For 13 cadmium-doped crystals, we calculated the distance to the site's neighbours and change in volume per atom. The calculations used MACE-MPA-0 and were carried out in MACE 0.3.16.

| crystal | crystal structure | defect | mean distance to neighbours (Å) | change in volume (%) |
|---|---|---|---|---|
| Li | R-3m | Cd-doped, cell of 48 atoms | 2.993 | -0.8 |
| Y2ZnNiO6 | R-3 | Cd-doped, cell of 40 atoms | 2.279 | 4.7 |
| CrAl3O6 | R3 | Cd-doped, cell of 40 atoms | 2.227 | 3.1 |
| Ni | fcc | Cd-doped, cell of 27 atoms | 2.574 | 2.7 |
| In | bcc | Cd-doped, cell of 32 atoms | 3.245 | -0.4 |
| GaInO3 | R3c | Cd-doped, cell of 40 atoms | 2.321 | 0.1 |
| ZnS | R3m | Cd-doped, cell of 30 atoms | 2.529 | 1.8 |
| Al3Ga2InAs6 | Cm | Cd-doped, cell of 24 atoms | 2.648 | 2.4 |
| Si | diamond | Cd-doped, cell of 54 atoms | 2.520 | 1.2 |
| Mg3TeSeS | P3m1 | Cd-doped, cell of 24 atoms | 2.669 | 0.9 |
| ZrAg5 | P4/mmm | Cd-doped, cell of 24 atoms | 3.026 | 0.7 |
| Hf2ZnCuSi4 | P-4m2 | Cd-doped, cell of 32 atoms | 2.637 | 1.5 |
| ScVO4 | I4_1/a | Cd-doped, cell of 24 atoms | 2.288 | 11.1 |

Crystals with a larger distance to the site's neighbours tend to have a smaller change in volume per atom. Cd-doped Al3Ga2InAs6 and Cd-doped GaInO3 break the pattern. The distance to the site's neighbours of Cd-doped Al3Ga2InAs6, 2.648 Å, is larger than the 2.321 Å of Cd-doped GaInO3. Even so, its change in volume per atom is larger: 2.4 % against 0.1 %.